Below are 11 point defects in crystals that contain magnesium with their maximum shift of a host atom, maximum gap near the Fermi level and outward shift of the neighbours, all computed at the PBE level using VASP 6.6.1.

```
crystal     crystal structure                                                       defect  max. shift of a host atom (Å)  max. gap near the Fermi level (eV)  mean outward shift of neighbours (Å)
MgZn5O6                    Cm                   Zn vacancy (site 5 of 5), cell of 35 atoms                            0.3                               1.280                                 0.231
MgCdSn2O6                  R3                          Mg-on-Cd antisite, cell of 40 atoms                            0.2                               1.701                                -0.116
MgZnO2                   C2/m                          Mg-on-Zn antisite, cell of 32 atoms                            0.0                               2.208                                -0.030
CaMgAsBr                 Pmm2                                 Mg vacancy, cell of 31 atoms                            0.4                               0.651                                 0.371
RbMgF3       cubic perovskite                                 Rb vacancy, cell of 34 atoms                            0.0                               6.960                                 0.041
MgS                 rock salt                                  S vacancy, cell of 31 atoms                            0.1                               1.258                                -0.070
MgZnTe2                Pmn2_1  Zn-on-Te antisite (next to 3 Mg and 1 Zn), cell of 32 atoms                            1.2                               0.881                                 0.191
MgCd3S4                  Amm2                   S vacancy (next to 4 Cd), cell of 31 atoms                            0.5                               1.433                                -0.390
Mg3Zn2CdO6                 Cm            Mg-on-Zn antisite (site 2 of 2), cell of 36 atoms                            0.0                               1.500                                -0.021
MgCd5Te3S3                 Pm          S vacancy (next to 2 Cd and 2 Mg), cell of 23 atoms                            0.8                               0.973                                -0.070
Mg2Zn3O5                  R3m                   Mg vacancy (site 2 of 2), cell of 29 atoms                            0.3                               1.460                                 0.262
```

On the whole, entries whose maximum shift of a host atom is larger show a smaller maximum gap near the Fermi level. Despite a maximum shift of a host atom of 0.3 Å, larger than the 0.1 Å of the S vacancy in MgS, the Mg vacancy in Mg2Zn3O5 has a maximum gap near the Fermi level of 1.460 eV, which is larger than the 1.258 eV of the S vacancy in MgS.